**Point defects in crystals that contain fluorine: maximum atomic spin moment and gap between filled and empty levels**

This table holds calculated values of the maximum atomic spin moment and gap between filled and empty levels for 16 point defects in crystals that contain fluorine. All calculations used PBEsol and were run in ABINIT 10.8.3.

```
crystal	crystal structure	defect	max. spin moment of an atom (μB)	gap between filled and empty levels (eV)
TiNF	I4_1md	In-doped, cell of 30 atoms	0.162	0.000
Cs2HfF6	P-3m1	Cs vacancy, cell of 26 atoms	0.088	0.000
Li4AgF5	C2/m	Li vacancy (6-fold site), cell of 29 atoms	0.202	0.000
LiF	rock salt	Cd-doped, cell of 32 atoms	0.153	0.000
Li2CrF6	P4_2/mnm	Sb-doped, cell of 36 atoms	2.167	0.000
BaSr3F8	C2/m	16.7% Sc	0.626	0.000
CaF2	I4/mmm	25% O, −2% biaxial strain in the (001) plane	0.632	0.000
BaPbF6	R-3m	F vacancy, +1.6% biaxial strain in the (0001) plane, cell of 23 atoms	0.166	0.196
LiVF3	R3c	25% Ti	2.589	0.217
SnF2	P4_12_12	25% In	0.377	0.285
ZrHfN2F2	P-4m2	F vacancy, cell of 23 atoms	0.070	0.291
BaClF	P4/nmm	S-doped, cell of 24 atoms	0.455	0.351
MgCdF4	Cmmm	25% O, +1.5% biaxial strain in the (010) plane	0.672	0.463
SrF2	fluorite	F vacancy, cell of 23 atoms	0.024	0.471
LiNbF6	R-3	4.17% O	0.666	0.800
PH4F	P6_3mc	F vacancy, cell of 35 atoms	0.429	1.097
```

The maximum atomic spin moment does not follow the gap between filled and empty levels in any clear way in this set.